The table lists work function and density of states near the Fermi level for 7 films that contain tantalum, calculated with PBE in VASP.

```
crystal,crystal structure,film,work function (eV),DOS within 0.2 eV of the Fermi level (states/eV per atom)
TaW2N3(11-20),P-6m2,7.3 Å,4.5,0.5
Ta2VCN2(010),Amm2,13.6 Å,4.3,0.6
Ta3Si3GeSn2(001),–,"13 Å, Sn at the surface",4.2,0.6
TiTaSi2(11-20),R-3m,3.6 Å,4.4,0.6
TiTaNbGe6(001),–,"14 Å, Ti at the surface",4.1,0.7
Ta2C(001),Fd-3m,6.6 Å,4.1,0.7
TaVC(11-20),P3m1,7.6 Å,3.6,0.8
```

TaW2N3(11-20) has the largest work function in the table (4.5 eV), TaVC(11-20) the smallest (3.6 eV). The table shows a tendency toward a smaller work function in crystals with a higher density of states near the Fermi level. Crystals that contain carbon (3 of them) average 4.0 eV in work function. The remaining crystals average 4.3 eV.